# Notes on films that contain magnesium: electron affinity, ionisation energy and minimum direct gap

We look at 9 films that contain magnesium in this table. The electron affinity, ionisation energy and minimum direct gap were calculated with PBEsol, using SIESTA. The crystal structures were relaxed beforehand with a different method, r2SCAN.

```
crystal           crystal structure    film  electron affinity (eV)  ionisation energy (eV)  minimum direct gap (eV)
Mg4ZnO5(100)                   C2/m  12.9 Å                    3.80                   4.036                     0.24
MgZn4O5(110)                 I4/mmm   8.5 Å                    3.41                   4.747                     1.56
MgPbSeS(11-20)                P-6m2   3.9 Å                    3.38                   5.375                     1.99
MgZnO2(11-20)                   R3m   6.5 Å                    3.27                   5.447                     2.30
MgZn4SeS4(11-20)                R3m   5.8 Å                    3.07                   5.806                     2.79
MgScGaO4(11-20)                 R3m   6.6 Å                    2.43                   5.727                     3.30
BaMgC2O6(11-20)                R-3m  10.1 Å                    2.34                   6.165                     3.87
MgH2(001)                    rutile  13.5 Å                    2.00                   5.154                     4.08
Mg5ZnO6(100)                   C2/m  19.0 Å                    1.43                   4.891                     3.67
```

The largest minimum direct gap belongs to MgH2(001) (4.08 eV). The smallest minimum direct gap belongs to Mg4ZnO5(100) (0.24 eV). Crystals with a larger electron affinity tend to have a smaller minimum direct gap.

Compare BaMgC2O6(11-20) with Mg5ZnO6(100). The electron affinity is 2.34 eV for BaMgC2O6(11-20) and 1.43 eV for Mg5ZnO6(100). By the tendency, you would expect the opposite of what we find: the minimum direct gap of BaMgC2O6(11-20) is larger, 3.87 eV against 3.67 eV. Among the crystals that contain zinc, 5 in all, the mean minimum direct gap is 2.11 eV. Among the others it is 3.31 eV.